# Maximum gap near the Fermi level and outward shift of the neighbours of point defects in crystals that contain oxygen

Using the unnamed code at the r2SCAN+D3(BJ)-ATM level, we obtain the maximum gap near the Fermi level and outward shift of the neighbours for 16 point defects in crystals that contain oxygen. The table below summarizes them.

```
crystal,crystal structure,defect,max. gap near the Fermi level (eV),mean outward shift of neighbours (Å)
Y2Si2O7,C2/m,"O vacancy (site 2 of 3), cell of 32 atoms",4.617,-0.293
Zn2CdO3,P6_3mc,"O vacancy (next to 3 Cd and 1 Zn), cell of 47 atoms",0.564,-0.205
Al2Ga2SnO8,C2/m,"O vacancy (site 3 of 4), cell of 38 atoms",2.439,-0.178
ScInCdO4,R3m,"Sc-on-Cd antisite, cell of 49 atoms",2.019,-0.167
ScZnAlO4,R3m,"O vacancy (next to 3 Sc and 1 Zn), −3% biaxial strain in the (0001) plane, cell of 27 atoms",2.453,-0.088
ScGaCu2O4,P-3m1,"Ga-on-Sc antisite, cell of 32 atoms",1.367,-0.078
Cd2SnO4,Pbam,"O vacancy (5-fold site), cell of 27 atoms",0.345,-0.052
Al3GaO6,Cm,"O vacancy (site 5 of 6), cell of 39 atoms",3.138,-0.050
Mg2ZnO3,P-3m1,"O vacancy (next to 3 Mg and 3 Zn), cell of 23 atoms",2.451,-0.041
Mg2ZnCdO4,Pmm2,"O vacancy (site 1 of 4), cell of 31 atoms",2.029,-0.019
ZrO2,P2_1/c,"O vacancy (4-fold site), cell of 23 atoms",2.468,0.002
MgSiO3,R3c,"Si-on-Mg antisite, cell of 40 atoms",3.555,0.055
BaO,NiAs type,"O vacancy, cell of 35 atoms",2.552,0.083
Ca2VO3,C2/m,"Ca vacancy, cell of 47 atoms",1.498,0.144
Sr3GeO5,P-43m,"Ge vacancy, cell of 35 atoms",1.313,0.321
Na6S5O,P31m,"Na vacancy (11-fold site), cell of 35 atoms",1.331,0.579
```

We find no clear connection between the maximum gap near the Fermi level and the outward shift of the neighbours of these crystals. The Na vacancy in Na6S5O shows the largest outward shift of the neighbours in the table (0.579 Å), while the O vacancy in Y2Si2O7 shows the smallest (−0.293 Å).